For 11 point defects in crystals that contain platinum, the change in volume per atom, density of states near the Fermi level and distance to the site's neighbours given below were obtained from PBEsol calculations performed in VASP 6.6.1.

<table>
<tr><th>crystal</th><th>crystal structure</th><th>defect</th><th>change in volume (%)</th><th>DOS within 0.4 eV of the Fermi level (states/eV per atom)</th><th>mean distance to neighbours (Å)</th></tr>
<tr><td>Co2NiPt</td><td>P3m1</td><td>25% Fe</td><td>-2.7</td><td>0.975</td><td>2.5809</td></tr>
<tr><td>La3Pt3Bi4</td><td>I-43d</td><td>16.7% Hf</td><td>-2.1</td><td>0.715</td><td>3.2617</td></tr>
<tr><td>Al2CuPt2</td><td>P3m1</td><td>Co-doped, cell of 30 atoms</td><td>-1.5</td><td>0.462</td><td>2.5456</td></tr>
<tr><td>AgPt</td><td>R-3m</td><td>6.25% Li</td><td>-0.8</td><td>0.476</td><td>2.7670</td></tr>
<tr><td>PtRhRu2</td><td>P3m1</td><td>6.25% Co</td><td>-0.6</td><td>1.237</td><td>2.6643</td></tr>
<tr><td>Pt2Bi3</td><td>P6_3/mmc</td><td>16.7% Pb</td><td>-0.4</td><td>0.503</td><td>2.8372</td></tr>
<tr><td>PtRu3</td><td>Pmm2</td><td>12.5% Zn</td><td>-0.3</td><td>1.031</td><td>2.6776</td></tr>
<tr><td>Pt7Sb</td><td>Fm-3m</td><td>12.5% In</td><td>-0.1</td><td>1.031</td><td>2.8039</td></tr>
<tr><td>PdPtTe2</td><td>P2_1/m</td><td>25% Ag</td><td>0.6</td><td>0.491</td><td>2.7222</td></tr>
<tr><td>FeCoNiPt</td><td>Pmmm</td><td>25% Al</td><td>1.5</td><td>0.865</td><td>2.6072</td></tr>
<tr><td>PtSi</td><td>Pnma</td><td>25% Ge</td><td>2.2</td><td>0.246</td><td>2.6545</td></tr>
</table>

With 2.2 %, PtSi with 25% Ge shows the largest change in volume per atom of the crystals listed, whereas Co2NiPt with 25% Fe shows the smallest change in volume per atom, -2.7 %. Within the present data, the density of states near the Fermi level gives no clear indication of the change in volume per atom.